# Calculated mean nearest-neighbour distance and formation energy for crystals that contain magnesium

This table covers 15 crystals that contain magnesium. Their mean nearest-neighbour distance and formation energy were calculated in UPET 0.3.1 at the PET-MAD-S 1.6 level. Unlike the other columns, the mean atomic mass follows directly from the formula.

| crystal | structure | mean nearest-neighbour distance (Å) | formation energy (eV/atom) | mean atomic mass (u) |
|---|---|---|---|---|
| MgCdS2 | R3m | 2.4738 | -1.25 | 50.2 |
| Mg2Zn | antifluorite | 2.7853 | 0.05 | 38.0 |
| SrMg2Pb | P4/mmm | 3.3013 | -0.10 | 85.9 |
| Sr2MgSb2 | Cmc2_1 | 3.0584 | -1.14 | 88.6 |
| Mg4TeS3 | Cm | 2.4964 | -1.48 | 40.1 |
| MgGeN2 | Pna2_1 | 1.9108 | -0.77 | 31.2 |
| MgZnCl4 | I4_1/amd | 2.7078 | -1.34 | 38.6 |
| MgCdHg2S4 | Pmm2 | 2.5057 | -0.73 | 83.3 |
| LiMgIn2 | F-43m | 3.0600 | -0.15 | 65.2 |
| BaMg4Si3 | P4/mmm | 2.7713 | -0.35 | 39.9 |
| Mg6TeSeS4 | P3 | 2.4862 | -1.52 | 40.1 |
| MgCdSn2PbS5 | Amm2 | 2.6453 | -0.75 | 74.2 |
| Mg2AlPd | F-43m | 2.7759 | -0.41 | 45.5 |
| MgPb2F6 | P-3m1 | 2.2734 | -2.89 | 61.4 |
| Mg3Cd3TeSe2S3 | P31m | 2.5248 | -1.10 | 66.0 |

Of all entries, SrMg2Pb has the largest mean nearest-neighbour distance, at 3.3013 Å, and MgGeN2 the smallest, at 1.9108 Å. Crystals with a larger mean nearest-neighbour distance tend to have a higher formation energy as well. Sr2MgSb2 runs against this trend: its mean nearest-neighbour distance is larger than that of MgCdHg2S4 (3.0584 Å against 2.5057 Å), yet its formation energy, at -1.14 eV/atom, is lower than the -0.73 eV/atom of MgCdHg2S4. Mg4TeS3 is another exception: its mean nearest-neighbour distance of 2.4964 Å is larger than the 1.9108 Å of MgGeN2, yet its formation energy of -1.48 eV/atom is lower than the -0.77 eV/atom of MgGeN2.